Table of distance to the site's neighbours and density of states near the Fermi level, calculated with PBE in CP2K, covering 9 point defects in crystals that contain tantalum.

| crystal | crystal structure | defect | mean distance to neighbours (Å) | DOS within 0.4 eV of the Fermi level (states/eV per atom) |
|---|---|---|---|---|
| Ta | bcc | 12.5% Zr | 2.8947 | 1.41 |
| TaSe2 | – | 12.5% Cl, sheet | 2.6160 | 0.47 |
| TaS2 | – | 25% In, sheet | 2.6019 | 0.38 |
| TaNbC | P2/m | 25% Cl, +1% biaxial strain in the (001) plane | 2.3479 | 0.49 |
| Zr2TaC | P6_3/mmc | 25% O | 2.3175 | 0.83 |
| Hf3Ta2C5 | Immm | 20% B | 2.3032 | 0.22 |
| TaWN2 | P-6m2 | 12.5% O | 2.2885 | 0.41 |
| TaNb3N4 | Fmm2 | 8.33% B | 2.2477 | 0.28 |
| TiTaNb2N4 | P3m1 | 6.25% C, +1.5% biaxial strain in the (0001) plane | 2.1607 | 0.32 |

The distance to the site's neighbours broadly follows the density of states near the Fermi level: a higher density of states near the Fermi level usually comes with a larger distance to the site's neighbours. Against the trend, Zr2TaC with 25% O has a distance to the site's neighbours of 2.3175 Å, smaller than the 2.6160 Å of TaSe2 with 12.5% Cl, even though its density of states near the Fermi level of 0.83 states/eV per atom is higher than the 0.47 states/eV per atom of TaSe2 with 12.5% Cl. TiTaNb2N4 with 6.25% C and Hf3Ta2C5 with 20% B likewise break the pattern. Although the density of states near the Fermi level of TiTaNb2N4 with 6.25% C is higher (0.32 states/eV per atom against 0.22 states/eV per atom), its distance to the site's neighbours is smaller (2.1607 Å against 2.3032 Å). Ta with 12.5% Zr has the highest density of states near the Fermi level, at 1.41 states/eV per atom. Hf3Ta2C5 with 20% B has the lowest, at 0.22 states/eV per atom.